The table below lists the density of states near the Fermi level, mean nearest-neighbour distance and surface energy of 16 films that contain silver, calculated with PBE in GPAW.

| crystal | crystal structure | film | DOS within 0.2 eV of the Fermi level (states/eV per atom) | mean nearest-neighbour distance (Å) | surface energy (J/m²) |
|---|---|---|---|---|---|
| In4CuAg(100) | I422 | 13.7 Å | 0.5 | 2.8049 | 0.55 |
| Fe2CoAg(110) | Pmmm | 6.4 Å | 1.1 | 2.4608 | 1.62 |
| NaYInAg(110) | P4mm | 7.7 Å | 0.7 | 3.1108 | 0.64 |
| CoAg(11-20) | WC type | 4.1 Å | 1.0 | 2.4805 | 1.16 |
| Li2AgSn(110) | F-43m | 7.0 Å | 0.4 | 2.7338 | 0.70 |
| Al3Co2Ag2(010) | Cm | 4.3 Å | 1.5 | 2.4409 | 1.60 |
| Al3Ag(010) | C2/m | 5.9 Å | 0.6 | 2.7350 | 0.87 |
| CuAg2Sn(010) | P2_1/m | 7.0 Å | 0.4 | 2.7830 | 0.67 |
| Li2Ag5(100) | C2/m | 4.9 Å | 0.3 | 2.8213 | 0.74 |
| InAgAu3(11-20) | P3m1 | 4.6 Å | 0.3 | 2.8142 | 0.62 |
| SrAg4As2(10-11) | R-3m | 11.8 Å | 0.3 | 2.7144 | 0.86 |
| LiAg2(0001) | P-3m1 | 20.4 Å | 0.3 | 2.7668 | 0.56 |
| Ti3Ag(111) | Cu3Au type | 9.5 Å | 1.7 | 2.8287 | 1.66 |
| LiAg2Ge(110) | Heusler | 6.8 Å | 0.4 | 2.7453 | 0.70 |
| Co2Cu4Ag(100) | C2/m | 15.8 Å | 0.8 | 2.4756 | 1.70 |
| Y3Ag2(100) | P4/mbm | 4.2 Å | 1.4 | 2.9966 | 1.05 |

- Crystals with a higher surface energy tend to have a higher density of states near the Fermi level as well.
- The trend does not hold for every pair. Li2Ag5(100) has the higher surface energy (0.74 J/m² against 0.55 J/m²), yet its density of states near the Fermi level is lower than that of In4CuAg(100) (0.3 states/eV per atom against 0.5 states/eV per atom).
- Split the table into the 4 crystals that contain cobalt and the rest. The mean surface energy is 1.52 J/m² for the first group and 0.80 J/m² for the second.
- Of all entries, Co2Cu4Ag(100) has the highest surface energy (1.70 J/m²) and In4CuAg(100) the lowest (0.55 J/m²).